## Crystals that contain sodium: elastic constant C12, elastic constant C44, formation energy and elastic constant C11

Calculations with the unnamed plane-wave code at the LDA level furnish the elastic constant C12, elastic constant C44, formation energy and elastic constant C11 of the 12 crystals that contain sodium collected in the following table.

| crystal | structure | C12 (GPa) | C44 (GPa) | formation energy (eV/atom) | C11 (GPa) |
|---|---|---|---|---|---|
| NaTaNbCuO6 | R3 | 169.06 | 58 | -2.536 | 313.68 |
| KNaTaNbO6 | R3 | 80.75 | 60 | -2.900 | 246.54 |
| Na2TaNbO6 | P4/mmm | 76.76 | 77 | -2.849 | 484.60 |
| Na2Li2TaNb3O12 | R3 | 60.30 | 64 | -2.865 | 217.27 |
| NaLiTaNbO6 | R3 | 57.04 | 70 | -2.899 | 224.02 |
| Na2Li2Ta3NbO12 | R3 | 56.43 | 77 | -2.933 | 233.75 |
| NaSbO3 | cubic perovskite | 54.39 | 86 | -1.741 | 400.36 |
| Na2MgHg | P6_3/mmc | 29.75 | 8 | -0.156 | 40.39 |
| Na2MgZn | P6_3/mmc | 24.57 | 8 | 0.097 | 35.40 |
| Na2MgCd | P6_3/mmc | 24.18 | 6 | 0.002 | 36.31 |
| Na2BrCl | R-3m | 16.84 | 21 | -1.885 | 48.94 |
| KNaGa3 | I4/mmm | 16.10 | 6 | -0.142 | 90.85 |

The extremes of formation energy are found in Na2MgZn (0.097 eV/atom) and Na2Li2Ta3NbO12 (-2.933 eV/atom). In most cases, the crystal with the higher elastic constant C44 of a given pair is the one with the lower formation energy. The tendency does not hold for NaSbO3 and KNaTaNbO6. Although the elastic constant C44 of NaSbO3 is higher (86 GPa as against 60 GPa), its formation energy of -1.741 eV/atom is higher than the -2.900 eV/atom of KNaTaNbO6. Down the group, the formation energy decreases steadily: Na2MgZn 0.097 eV/atom, Na2MgCd 0.002 eV/atom, Na2MgHg -0.156 eV/atom. A mean formation energy of -0.019 eV/atom is found for the 3 crystals that contain magnesium, and one of -2.306 eV/atom for the remaining crystals.